Calculated mean nearest-neighbour distance and Young's modulus of crystals of space group P4/mmm

Using r2SCAN+rVV10 in the unnamed plane-wave code, we calculate the mean nearest-neighbour distance and Young's modulus for each of 10 crystals of space group P4/mmm. The table shows the values.

| crystal | mean nearest-neighbour distance (Å) | Young's modulus (GPa) |
|---|---|---|
| SrHfAl2O6 | 1.970 | 369.1 |
| MgHfAl2O6 | 1.944 | 333.3 |
| Sr2ZrTiO6 | 2.143 | 274.3 |
| Ca2ZrTiO6 | 2.120 | 258.6 |
| Mg2ZrTiO6 | 2.101 | 216.1 |
| MnAl | 2.633 | 213.3 |
| CaPd5Se | 2.626 | 112.8 |
| Cd2SeS | 2.770 | 98.0 |
| CdPbS2 | 2.848 | 85.5 |
| SnPbTe2 | 3.207 | 72.3 |

We see Young's modulus and mean nearest-neighbour distance move in opposite directions in most rows: a crystal with a higher Young's modulus usually has a smaller mean nearest-neighbour distance. Sr2ZrTiO6 and Mg2ZrTiO6 go against this tendency: Sr2ZrTiO6 has the higher Young's modulus (274.3 GPa against 216.1 GPa), yet its mean nearest-neighbour distance is larger, 2.143 Å against 2.101 Å. The mean nearest-neighbour distance is largest for SnPbTe2, at 3.207 Å, and smallest for MgHfAl2O6, at 1.944 Å. We find nearly the same Young's modulus for Mg2ZrTiO6 and MnAl, 216.1 GPa and 213.3 GPa, while their values of mean nearest-neighbour distance, 2.101 Å and 2.633 Å, differ clearly.